Take 11 crystals that contain hafnium. Their refractive index, band gap and maximum zone-centre phonon frequency without LO shift, as listed below, were obtained from PBEsol calculations in VASP.

```
crystal,structure,long-wavelength refractive index,band gap (eV),"max. phonon at Γ, no LO shift (cm⁻¹)"
MgHfO3,R32,2.00,4.696,700.49
MgSc2HfO6,R3,2.10,4.571,669.17
Lu2MgHfO6,R3,2.05,4.500,667.61
Hf2TiSiO8,I-4m2,2.12,3.758,962.28
SrHfO3,R3m,2.10,3.715,597.33
BaHf2PbO6,Pmm2,2.31,3.515,738.48
HfTiSn2O6,Amm2,2.59,1.922,730.18
HfSiO4,Pmmm,2.11,1.890,952.00
HfSn3O8,P-42m,2.29,1.729,706.97
HfSnN2F2,P-4m2,2.48,1.608,602.41
MgHfSe3,R-3,3.14,1.140,239.78
```

In the table, MgHfSe3 has the highest refractive index. That value is 3.14. At the other end sits MgHfO3, with 2.00. The band gap and the refractive index tend to go opposite ways. A larger band gap usually comes with a lower refractive index. There can be exceptions. Not every pair follows this. For BaHf2PbO6, the band gap is 3.515 eV, above the 1.890 eV of HfSiO4. But the refractive index of BaHf2PbO6 is 2.31, which is higher than the 2.11 of HfSiO4. Here is another exception. HfTiSn2O6 has the larger band gap, 1.922 eV against 1.729 eV for HfSn3O8. Still, its refractive index is higher: 2.59 against 2.29.